Listed below are the mean nearest-neighbour distance, refractive index, linear thermal expansion coefficient at 300 K and effective hole mass of 15 crystals that contain calcium, each computed at the PBEsol level with VASP 6.6.1.

\begin{tabular}{lrrrrr}
\hline
crystal & structure & mean nearest-neighbour distance (Å) & long-wavelength refractive index & linear thermal expansion at 300 K (×10⁻⁶/K) & hole mass (mₑ) \\
\hline
CaMg2As2 & P-3m1 & 2.722 & 3.0 & 14 & 0.230 \\
CaSnB2O6 & R-3 & 1.549 & 1.8 & 5 & 2.440 \\
CaO & rock salt & 2.388 & 2.0 & 12 & 0.815 \\
Sr3CaSe4 & Pm-3m & 3.066 & 2.4 & 15 & 0.389 \\
CaH2 & Pnma & 2.269 & 2.2 & 14 & 1.698 \\
CaBr2 & Pnnm & 2.870 & 1.8 & 22 & 0.864 \\
SrCa3Te4 & Pm-3m & 3.194 & 2.6 & 16 & 0.304 \\
Ca2MgC3N6 & C2/m & 1.515 & 1.9 & 10 & 0.958 \\
Ca2AsI & R-3m & 3.004 & 2.6 & 20 & 0.545 \\
Ca6As2PI3 & C2/m & 2.966 & 2.5 & 19 & 0.580 \\
CaSb2O6 & P-31m & 2.048 & 1.9 & 7 & 3.247 \\
CaSe & rock salt & 2.938 & 2.4 & 15 & 0.378 \\
CaCN2 & R-3m & 1.538 & 1.9 & 9 & 0.821 \\
Ca6AsP2I3 & C2/m & 2.954 & 2.5 & 19 & 0.612 \\
CaTe & rock salt & 3.150 & 2.6 & 16 & 0.304 \\
\hline
\end{tabular}

Crystals with a larger linear thermal expansion coefficient at 300 K generally had a larger mean nearest-neighbour distance, although the trend was not strict. Compared with Sr3CaSe4, CaBr2 had a larger linear thermal expansion coefficient at 300 K (22 ×10⁻⁶/K against 15 ×10⁻⁶/K) but a smaller mean nearest-neighbour distance (2.870 Å against 3.066 Å), contrary to the trend.

Whether all of these crystals can actually be made was not addressed by the calculations, and some of them exist only on paper.